### Computed values for films that contain silicon: minimum direct gap, surface energy relative to the bulk and H2 and ionisation energy

The following table gives calculated values for 6 films that contain silicon: the minimum direct gap, surface energy relative to the bulk and H2 and ionisation energy, obtained with LDA in VASP.

| crystal | crystal structure | film | minimum direct gap (eV) | surface energy against bulk and H2 (J/m²) | ionisation energy (eV) |
|---|---|---|---|---|---|
| SiC(110) | zinc blende | 7.7 Å, H-capped | 2.10 | -0.17 | 5.27 |
| SiGeSn2(11-20) | R3m | 4.2 Å, H-capped | 1.79 | 0.16 | 5.11 |
| SiGe2(100) | Pmn2_1 | 3.9 Å, H-capped | 2.05 | 0.20 | 5.09 |
| SiGe(100) | Pmma | 9.9 Å, H-capped | 1.01 | 0.20 | 4.62 |
| Si2Ge3Sn(010) | Imm2 | 18.0 Å, H-capped | 0.40 | 0.21 | 4.24 |
| SiGe2Sn(11-20) | P3m1 | 8.2 Å, H-capped | 1.41 | 0.23 | 4.82 |

On the whole, the ionisation energy and the surface energy relative to the bulk and H2 move in opposite directions: where the ionisation energy is higher, the surface energy relative to the bulk and H2 is mostly lower. Compare SiGe2Sn(11-20) with SiGe(100): the ionisation energy is higher for SiGe2Sn(11-20) (4.82 eV) than for SiGe(100) (4.62 eV), while the surface energy relative to the bulk and H2 of SiGe2Sn(11-20) (0.23 J/m²) is higher than that of SiGe(100) (0.20 J/m²). This is an exception to the tendency. With 0.23 J/m², the surface energy relative to the bulk and H2 of SiGe2Sn(11-20) is the highest in the table. The surface energy relative to the bulk and H2 of SiC(110), -0.17 J/m², is the lowest.